Crystals that contain zirconium and their density and volume per atom

For 11 crystals that contain zirconium we compute the density and volume per atom with PBE, using VASP, and collect the results in the table below. We derive the mean atomic mass from the formula alone, not from the calculations.

| crystal | structure | density (g/cm³) | volume per atom (Å³) | mean atomic mass (u) |
|---|---|---|---|---|
| Zr2NbTe4 | P-4m2 | 7.16 | 26.04 | 112.3 |
| Zr2Ta | antifluorite | 8.38 | 24.00 | 121.1 |
| Zr3Al2Si2 | P1 | 4.36 | 20.87 | 54.8 |
| Zr4B | Im-3m | 6.06 | 20.60 | 75.1 |
| Zr2Cl | P4/nmm | 6.07 | 19.86 | 72.6 |
| Zr2BeS4 | Pm | 3.99 | 19.01 | 45.7 |
| ZrSi3N3 | P4mm | 2.87 | 17.98 | 31.1 |
| Zr2Al3N | Cmmm | 4.45 | 17.26 | 46.2 |
| ZrMo2C2 | P6/mmm | 5.98 | 17.05 | 61.4 |
| Li3ZrN2 | R-3m | 2.69 | 14.39 | 23.3 |
| ZrAl5N6 | P-3m1 | 4.72 | 9.09 | 25.8 |

Among these crystals, Zr2NbTe4 has the largest volume per atom, 26.04 Å³, and ZrAl5N6 the smallest, 9.09 Å³. Crystals with a larger volume per atom mostly have a higher mean atomic mass as well. One exception concerns Zr2BeS4 and ZrMo2C2: Zr2BeS4 has the larger volume per atom, 19.01 Å³ compared with 17.05 Å³, but its mean atomic mass, 45.7 u, is lower than the 61.4 u of ZrMo2C2. A mean volume per atom of 14.68 Å³ characterizes the 4 crystals that contain nitrogen, compared with 21.06 Å³ for the others.